### Maximum zone-centre phonon frequency without LO shift and Young's modulus of crystals that contain zinc

Here are the maximum zone-centre phonon frequency without LO shift and Young's modulus of 7 crystals that contain zinc, as obtained from r2SCAN calculations with the unnamed code.

```
crystal   structure  max. phonon at Γ, no LO shift (cm⁻¹)  Young's modulus (GPa)
Mg2ZnAg     Heusler                                242.97                     76
ZnSnPF       P4/mmm                                372.81                     58
ZnAl2Se4        I-4                                377.50                     68
ZnCdO2       P4/mmm                                491.42                    161
ZnO        wurtzite                                545.70                    115
ZnGeO3          R-3                                707.99                    169
ZnWO3          C2/m                                772.92                    135
```

- There is a tendency for the maximum zone-centre phonon frequency without LO shift to be higher where the Young's modulus is higher.
- Mg2ZnAg has a higher Young's modulus than ZnSnPF (76 GPa vs. 58 GPa), yet the maximum zone-centre phonon frequency without LO shift of Mg2ZnAg is lower: 242.97 cm⁻¹ vs. 372.81 cm⁻¹.
- ZnSnPF sits at the low end with a Young's modulus of 58 GPa, and ZnGeO3 at the high end with 169 GPa.
- Split the table into the 4 crystals that contain oxygen and the others: the mean Young's modulus is 145 GPa for the first group and 67 GPa for the second.